**Calculated values: effective electron mass and mean nearest-neighbour distance of crystals that contain arsenic**

Each of the 9 crystals that contain arsenic below is given with its effective electron mass and mean nearest-neighbour distance. These were calculated with PBEsol in GPAW.

| crystal | electron mass (mₑ) | mean nearest-neighbour distance (Å) |
|---|---|---|
| Al2Ga2BiAs3 (Fmm2) | 0.028 | 2.495 |
| AlGa2As3 (Cc) | 0.055 | 2.461 |
| Al3Ga2InAs6 (Cm) | 0.066 | 2.469 |
| CsSr2AsCl2 (P-6m2) | 0.258 | 3.169 |
| Al6SbAs3P2 (P31m) | 0.305 | 2.429 |
| ZnSiAs2 (I-42d) | 0.341 | 2.388 |
| Al4In2AsP5 (P3m1) | 0.399 | 2.408 |
| Al4In2As3P3 (P3m1) | 0.403 | 2.446 |
| B3AsO6 (C2) | 1.382 | 1.416 |

Of these crystals, CsSr2AsCl2 has the largest mean nearest-neighbour distance, at 3.169 Å. B3AsO6 has the smallest mean nearest-neighbour distance, at 1.416 Å. A larger effective electron mass goes with a smaller mean nearest-neighbour distance in most cases here. An exception is CsSr2AsCl2. It has a larger effective electron mass than AlGa2As3 (0.258 mₑ and 0.055 mₑ), yet a larger mean nearest-neighbour distance (3.169 Å and 2.461 Å).